Table of energy above the bulk, band gap and layer spacing for sheets that contain bismuth

Calculated values of energy above the bulk, band gap and layer spacing for 10 sheets that contain bismuth follow. All runs used LDA in CP2K 2026.2.

| crystal | form | energy above the bulk (J/m²) | band gap (eV) | layer spacing (Å) |
|---|---|---|---|---|
| YBiI6 | 2 layers | 0.13 | 2.83 | 6.720 |
| BiSbN2F2 | 2 layers | 0.42 | 1.64 | 5.734 |
| Bi2PICl2 | 2 layers | 0.26 | 0.92 | 10.634 |
| Bi2TeSe2 | 2 layers | 0.31 | 0.62 | 9.501 |
| Bi2TeSeS | 2 layers | 0.30 | 0.47 | 9.490 |
| Bi2Se3 | 3 layers | 0.29 | 0.32 | 9.313 |
| AlBiS3 | 2 layers | 0.29 | 0.19 | 9.239 |
| GeBi2Te2S2 | 2 layers | 0.33 | 0.00 | 12.902 |
| Bi3Se4 | 2 layers | 0.30 | 0.00 | 12.179 |
| MnBi2Te2S2 | 2 layers | 0.44 | 0.00 | 12.660 |

Crystals with a larger band gap mostly have a smaller layer spacing. Bi2PICl2 runs against this: its band gap is larger than that of AlBiS3 (0.92 eV against 0.19 eV), but its layer spacing is larger (10.634 Å against 9.239 Å). The band gap averages 0.16 eV over the 4 crystals that contain sulfur and 1.05 eV over all others.